## Band gap, electron affinity and ionisation energy of films with (0001) faces

This table covers band gap, electron affinity and ionisation energy for 8 films with (0001) faces. The numbers come from calculations. They were run in VASP with HSE06. A separate method was used for the structures. They were relaxed with PBEsol first.

| crystal | crystal structure | film | band gap (eV) | electron affinity (eV) | ionisation energy (eV) |
|---|---|---|---|---|---|
| GeO2(0001) | P3_221 | 5.7 Å | 3.515 | 5.8 | 9.3 |
| In2O3(0001) | R-3c | 9.7 Å | 2.874 | 4.7 | 7.5 |
| Ge4F(0001) | – | 13 Å, H-capped, F at the surface | 0.842 | 6.6 | 7.5 |
| Al3InO6(0001) | – | 9 Å, In at the surface | 3.454 | 2.1 | 5.5 |
| LaCl3(0001) | P6_3/m | 10.8 Å | 5.655 | 2.1 | 7.8 |
| Nd2O3(0001) | P-3m1 | 6.0 Å | 4.023 | 1.9 | 5.9 |
| Al2O3(0001) | R-3c | 8.7 Å | 6.443 | 1.5 | 7.9 |
| Li3Bi(0001) | P6_3/mmc | 16.9 Å | 1.065 | 2.2 | 3.3 |

The electron affinity and the band gap tend to move in opposite directions. A larger electron affinity usually comes with a smaller band gap. Not every pair fits. GeO2(0001) has the larger electron affinity, 5.8 eV compared with 2.2 eV for Li3Bi(0001). Its band gap, 3.515 eV, is larger than the 1.065 eV of Li3Bi(0001). Ge4F(0001) has the largest electron affinity in the table, at 6.6 eV. Al2O3(0001) has the smallest, at 1.5 eV.